The table lists the change in volume per atom and distance to the site's neighbours of 8 point defects in crystals that contain gallium, calculated with PET-OMat-S+D3(BJ) in UPET.

| crystal | crystal structure | defect | change in volume (%) | mean distance to neighbours (Å) |
|---|---|---|---|---|
| GaIn3Te2Se2 | P3m1 | Cd-doped, cell of 32 atoms | -0.4 | 2.79 |
| GaSe | R3m | 7.14% Br, −1.5% biaxial strain in the (0001) plane | 0.6 | 2.64 |
| GaInP2 | P3m1 | 11.1% Cd | 1.0 | 2.56 |
| Ga3InSe3S | P3m1 | Ge-doped, cell of 32 atoms | 0.3 | 2.43 |
| Ga2AsP | P-4m2 | 25% Si, +1% biaxial strain in the (001) plane | 0.4 | 2.38 |
| GaIn2N3 | P3m1 | 25% Mg | -2.7 | 2.10 |
| AlGa3O6 | R3 | 8.33% N | 1.2 | 2.02 |
| GaS | R-3m | 7.14% C | -2.2 | 1.94 |

The change in volume per atom does not follow the distance to the site's neighbours in any evident way in these data. The 3 crystals that contain selenium have a mean distance to the site's neighbours of 2.62 Å. The others average 2.20 Å. Cd-doped GaIn3Te2Se2 has the largest distance to the site's neighbours in the table (2.79 Å) and GaS with 7.14% C the smallest (1.94 Å).